**Calculated band gaps of crystals of four elements**

For 9 crystals of four elements, the table gives the band gaps as calculated with PW91. The calculations were run in GPAW. Before these calculations, the structures had been relaxed with a different method, PBEsol. No calculation is involved in the mean atomic mass, which is obtained from the formula.

<table>
<tr><th>crystal</th><th>structure</th><th>mean atomic mass (u)</th><th>band gap (eV)</th></tr>
<tr><td>HfTiSi2O8</td><td>I-4m2</td><td>34.21</td><td>2.65</td></tr>
<tr><td>BaSrTi2O6</td><td>Amm2</td><td>41.67</td><td>1.88</td></tr>
<tr><td>SrCaZnN2</td><td>Cmcm</td><td>44.22</td><td>0.92</td></tr>
<tr><td>Ga2InBN4</td><td>P3m1</td><td>40.14</td><td>0.88</td></tr>
<tr><td>VTlGeC</td><td>R3m</td><td>84.99</td><td>0.41</td></tr>
<tr><td>HfTi2C2N</td><td>P-3m1</td><td>52.04</td><td>0.00</td></tr>
<tr><td>SnPbSbCl</td><td>R3m</td><td>120.78</td><td>0.00</td></tr>
<tr><td>Au2SnBi2Sb</td><td>Pmm2</td><td>175.39</td><td>0.00</td></tr>
<tr><td>SnPbPF</td><td>Amm2</td><td>93.97</td><td>0.00</td></tr>
</table>

In this table, a larger band gap mostly goes along with a lower mean atomic mass. One exception is BaSrTi2O6 compared with Ga2InBN4: its band gap is larger, 1.88 eV against 0.88 eV, but its mean atomic mass of 41.67 u is higher than the 40.14 u of Ga2InBN4.